### Values of shear modulus and lattice parameter a for a set of crystals with the cubic perovskite structure

Here we have 12 crystals with the cubic perovskite structure. For each one the table gives the shear modulus and lattice parameter a. These are calculated values, from PET-MAD-S 1.6 runs in UPET.

```
crystal  shear modulus (GPa)  a (Å)
BaSnO3                   104  4.131
CsScBr3                   16  5.433
InWO3                     98  3.972
NaMgF3                    49  3.885
SrZrO3                    94  4.143
MoPbO3                    57  3.989
SrHfO3                   106  4.116
KGeI3                     11  5.894
CsSnF3                    19  4.728
SrTiO3                   115  3.906
NaMoC3                    49  4.066
LiPbBr3                    5  5.894
```

For SrTiO3 the shear modulus is 115 GPa. No crystal in the table goes above that. For LiPbBr3 it is 5 GPa, and none goes below. The lattice parameter a and the shear modulus tend to move in opposite directions in this table. A crystal with a larger lattice parameter a will most often have a lower shear modulus. A few may break the pattern. Not every pair follows the trend. For SrHfO3 the lattice parameter a is 4.116 Å and the shear modulus is 106 GPa. For NaMgF3 they are 3.885 Å and 49 GPa. So SrHfO3 has the larger lattice parameter a, but its shear modulus is higher. Another exception is BaSnO3 compared with MoPbO3. The lattice parameter a of BaSnO3 is larger (4.131 Å vs. 3.989 Å). Its shear modulus, however, is higher (104 GPa vs. 57 GPa). The values SrTiO3 115 GPa, SrZrO3 94 GPa, SrHfO3 106 GPa come from one group of the periodic table. Only one element changes. Here the shear modulus shows no steady trend. Compare SrHfO3 and NaMoC3. Their lattice parameter a is nearly the same: 4.116 Å and 4.066 Å. Their shear modulus is clearly not: 106 GPa and 49 GPa.